# Calculated values of defect formation energy and maximum shift of a host atom for point defects in crystals that contain silver

Listed below are the defect formation energy and maximum shift of a host atom of 9 point defects in crystals that contain silver, as calculated with MACE-MPA-0 in MACE.

```
crystal	crystal structure	defect	defect formation energy (eV)	max. shift of a host atom (Å)
KAg3Se2	C2/m	Ag vacancy (next to 7 Ag and 3 Se), cell of 35 atoms	0.2	0.599
GaAgO2	R-3m	O interstitial, cell of 29 atoms	1.7	0.268
LiTa2AgO6	R3	Ta vacancy (site 1 of 2), cell of 39 atoms	13.0	0.885
Li4CuAgBi2	R3m	Li-on-Ag antisite, cell of 32 atoms	-0.7	0.094
KAgMo2C2	P-6m2	Ag interstitial, cell of 25 atoms	2.0	0.920
Ag3Sn	Pmmn	Ag-on-Sn antisite, cell of 32 atoms	0.0	0.052
Ta2Ag	Cmmm	Ta vacancy (14-fold site), cell of 35 atoms	2.0	0.160
Na6LiAgS4	C2/m	Na vacancy (4-fold site), cell of 23 atoms	2.3	0.493
Zn3Ag3Ge2	Pmm2	Ag vacancy (site 1 of 2), cell of 31 atoms	0.2	0.101
```

Values of the maximum shift of a host atom range from 0.052 Å for the Ag-on-Sn antisite in Ag3Sn to 0.920 Å for the Ag interstitial in KAgMo2C2. A broad positive relation between maximum shift of a host atom and defect formation energy is seen: the crystals with a larger maximum shift of a host atom mostly show a higher defect formation energy. Counter to the trend, the Ag vacancy in KAg3Se2 shows a defect formation energy of 0.2 eV, which is lower than the 2.0 eV found for the Ta vacancy in Ta2Ag, even though the Ag vacancy in KAg3Se2 has the larger maximum shift of a host atom (0.599 Å against 0.160 Å).